In the table, 9 crystals that contain iodine are listed together with their Poisson's ratio, Young's modulus and band gap, obtained from PBEsol calculations performed in Quantum ESPRESSO 7.5.

| crystal | Poisson's ratio | Young's modulus (GPa) | band gap (eV) |
|---|---|---|---|
| Ag3IO (Pm-3m) | 0.48 | 9 | 0.0 |
| Ag2ICl (P3m1) | 0.44 | 12 | 0.8 |
| CsRbI2 (P4/mmm) | 0.30 | 12 | 3.8 |
| Li2AgI3 (Cmc2_1) | 0.38 | 14 | 3.0 |
| RbLi3I4 (Pm-3m) | 0.28 | 23 | 3.3 |
| NaLi3I4 (Pm-3m) | 0.25 | 32 | 4.0 |
| LaI3 (P6_3/m) | 0.28 | 33 | 2.3 |
| Cu2IBr (P-4m2) | 0.37 | 40 | 0.7 |
| Ca2AsI (R-3m) | 0.24 | 53 | 1.4 |

When the crystals are compared in pairs, the one with the higher Poisson's ratio usually has the lower Young's modulus. Compare Cu2IBr and RbLi3I4: the Poisson's ratio is higher for Cu2IBr (0.37 against 0.28), whereas the Young's modulus of Cu2IBr is higher (40 GPa against 23 GPa). This does not follow the tendency.

The lowest Poisson's ratio was calculated for Ca2AsI, 0.24, whereas Ag3IO reaches the highest Poisson's ratio in the set, 0.48. The 3 crystals that contain silver have a mean Poisson's ratio of 0.43, against 0.29 for the rest.

A tendency of PBEsol to give band gaps smaller than measured ones is to be expected.